The table below gives the minimum direct gap and electron affinity of 15 films that contain selenium, calculated with PBE+D3(BJ) in GPAW. The structures used here had already been relaxed with another method, PBE.

<table>
<tr><th>crystal</th><th>crystal structure</th><th>film</th><th>minimum direct gap (eV)</th><th>electron affinity (eV)</th></tr>
<tr><td>HgSe(110)</td><td>zinc blende</td><td>15.5 Å</td><td>0.154</td><td>5.1</td></tr>
<tr><td>SnSe2(110)</td><td>I-42d</td><td>22.3 Å</td><td>1.067</td><td>5.1</td></tr>
<tr><td>Hg3TeSe2(010)</td><td>Imm2</td><td>13.6 Å</td><td>0.253</td><td>4.9</td></tr>
<tr><td>HgCdSe2(11-20)</td><td>P3m1</td><td>8.8 Å</td><td>1.090</td><td>4.6</td></tr>
<tr><td>In2SeS(100)</td><td>Pmn2_1</td><td>8.2 Å</td><td>1.307</td><td>4.4</td></tr>
<tr><td>Cd3TeSeS(11-20)</td><td>P3m1</td><td>8.8 Å</td><td>1.399</td><td>4.2</td></tr>
<tr><td>BiSbSe3(100)</td><td>Pnma</td><td>17.4 Å</td><td>1.100</td><td>4.2</td></tr>
<tr><td>InCuSe2(110)</td><td>I-42d</td><td>6.2 Å</td><td>0.955</td><td>4.1</td></tr>
<tr><td>MgZnSe2(11-20)</td><td>P3m1</td><td>8.3 Å</td><td>2.366</td><td>3.7</td></tr>
<tr><td>Si2SeO3(0001)</td><td>–</td><td>7 Å, Se at the surface</td><td>2.484</td><td>3.6</td></tr>
<tr><td>MgZn2SeS2(100)</td><td>I-4m2</td><td>6.0 Å</td><td>2.204</td><td>3.6</td></tr>
<tr><td>Mg2SeS(11-20)</td><td>P3m1</td><td>10.3 Å</td><td>2.876</td><td>3.4</td></tr>
<tr><td>Sb4Te3Se3(010)</td><td>C2/m</td><td>4.2 Å</td><td>1.590</td><td>3.4</td></tr>
<tr><td>BiSb3Te3Se3(010)</td><td>Cm</td><td>4.2 Å</td><td>1.615</td><td>3.2</td></tr>
<tr><td>BeSe(11-20)</td><td>–</td><td>11 Å, Se at the surface</td><td>3.126</td><td>2.9</td></tr>
</table>

Here minimum direct gap and electron affinity tend to go in opposite directions: where the minimum direct gap is larger, the electron affinity is mostly smaller. In2SeS(100) and InCuSe2(110) run against this: In2SeS(100) has the larger minimum direct gap (1.307 eV against 0.955 eV), yet its electron affinity is larger (4.4 eV against 4.1 eV). The same thing happens for MgZnSe2(11-20) and Sb4Te3Se3(010). Although MgZnSe2(11-20) has the larger minimum direct gap of the two (2.366 eV compared with 1.590 eV), its electron affinity (3.7 eV) is larger than that of Sb4Te3Se3(010) (3.4 eV). Averaged over the 3 crystals that contain mercury, the electron affinity is 4.9 eV, compared with 3.8 eV for the remaining ones.